**Density and mean nearest-neighbour distance of crystals of space group P3m1**

We report the density and mean nearest-neighbour distance of 10 crystals of space group P3m1, calculated at the GFN1-xTB level with tblite. We list the mean atomic mass for reference. It follows from the formula.

```
crystal      density (g/cm³)  mean atomic mass (u)  mean nearest-neighbour distance (Å)
W3MoSe7S                9.08                 102.7                               2.5138
W4Se5S3                 9.37                 102.2                               2.4762
Al3Ga2InAs6             4.73                  65.4                               2.4343
Al2In6AsP7              4.27                  64.7                               2.5058
AlIn2P3                 3.93                  58.3                               2.4867
AlInAsP3                3.85                  51.6                               2.3962
TiV2MoN4                7.06                  37.7                               2.0216
Si3Ge2C3                3.73                  33.2                               1.9176
Si12SnC3                2.83                  30.7                               2.1484
Ti2CN                   5.30                  30.4                               2.0945
```

The mean nearest-neighbour distance ranges from 1.9176 Å for Si3Ge2C3 to 2.5138 Å for W3MoSe7S. As a general tendency, the mean atomic mass is higher in crystals whose mean nearest-neighbour distance is larger. The trend does not hold for Al2In6AsP7 and W4Se5S3. Although Al2In6AsP7 has the larger mean nearest-neighbour distance (2.5058 Å versus 2.4762 Å), its mean atomic mass of 64.7 u is lower than the 102.2 u of W4Se5S3. Another counterexample comes from AlIn2P3 and Al3Ga2InAs6. Although AlIn2P3 shows the larger mean nearest-neighbour distance of the two, at 2.4867 Å against 2.4343 Å, its mean atomic mass is lower, with 58.3 u for AlIn2P3 and 65.4 u for Al3Ga2InAs6. With almost equal mean nearest-neighbour distances of 2.5138 Å and 2.5058 Å, W3MoSe7S and Al2In6AsP7 still differ clearly in mean atomic mass: 102.7 u against 64.7 u.

Not all of these crystals are known to be makeable, since calculations of this kind cannot show that, and some exist only on paper.